In this experiment 19 point defects in crystals that contain arsenic were calculated with LDA in VASP, and their defect formation energy, maximum shift of a host atom and outward shift of the neighbours are set out below.

```
crystal      crystal structure                                                                                     defect  defect formation energy (eV)  max. shift of a host atom (Å)  mean outward shift of neighbours (Å)
Al2AsP                    P3m1                                           Al-on-P antisite (site 1 of 2), cell of 32 atoms                         4.004                           0.21                                 0.154
Al4AsP3                   Amm2         P vacancy (site 2 of 2), −1.2% biaxial strain in the (001) plane, cell of 31 atoms                         3.991                           0.43                                −0.142
Li6SbAs                   R-3m                                                               As vacancy, cell of 31 atoms                         3.888                           0.14                                 0.002
AlBAs2                     R3m                                        As vacancy (next to 1 Al and 3 B), cell of 27 atoms                         3.824                           0.64                                 0.133
Ga3As2P                   P3m1                                                  P vacancy (site 2 of 2), cell of 35 atoms                         3.349                           0.39                                −0.227
AlGaIn4As6                  Cm                                                 In vacancy (site 2 of 4), cell of 35 atoms                         3.185                           0.51                                −0.416
Ga3AsP2                  I-4m2                                                               As vacancy, cell of 29 atoms                         3.064                           0.43                                −0.366
As2Se3                       –                                          As vacancy (6-fold site), sheet, cell of 29 atoms                         2.266                           0.87                                −0.147
Ga5InSbAs5                P3m1                                          Sb-on-Ga antisite (site 5 of 5), cell of 36 atoms                         1.951                           0.29                                 0.267
AlB3As2P2                  R3m                                          Al-on-As antisite (4-fold site), cell of 32 atoms                         1.698                           0.08                                 0.078
Al5GaSb4As2                 C2                                          As-on-Al antisite (site 2 of 5), cell of 36 atoms                         1.484                           0.12                                 0.099
Ga2InSbAs2                P3m1                                Ga-on-As antisite (next to 3 Ga and 1 In), cell of 24 atoms                         1.373                           0.09                                −0.061
Ga3InAs2N2                Amm2                                                 N vacancy (next to 4 Ga), cell of 31 atoms                         1.127                           0.56                                −0.195
Al5SbAs3P                  R3m                                                         Sb-on-P antisite, cell of 40 atoms                         0.995                           0.22                                 0.179
Ga2SbAs                  P-4m2                                          Sb-on-As antisite (site 1 of 2), cell of 24 atoms                         0.390                           0.14                                 0.122
GaInAs2                  P-4m2                                                        In-on-Ga antisite, cell of 32 atoms                         0.192                           0.14                                 0.140
In5SbAs2P2                 R3m                                           P-on-As antisite (site 2 of 2), cell of 30 atoms                         0.009                           0.06                                −0.062
Ga3Sb2As                  P3m1  As-on-Sb antisite (site 1 of 2), +3% biaxial strain in the (0001) plane, cell of 24 atoms                        −0.150                           0.15                                −0.120
In6SbAs3N2                P3m1                                                  N vacancy (site 2 of 2), cell of 35 atoms                        −0.405                           0.95                                −0.017
```

No clear relation between the defect formation energy and the maximum shift of a host atom appears in this table. No crystal in the table exceeds the Al-on-P antisite in Al2AsP in defect formation energy (4.004 eV), and none falls below the N vacancy in In6SbAs3N2 (−0.405 eV). Defect energies are for neutral defects, with atoms exchanged with the pure elements.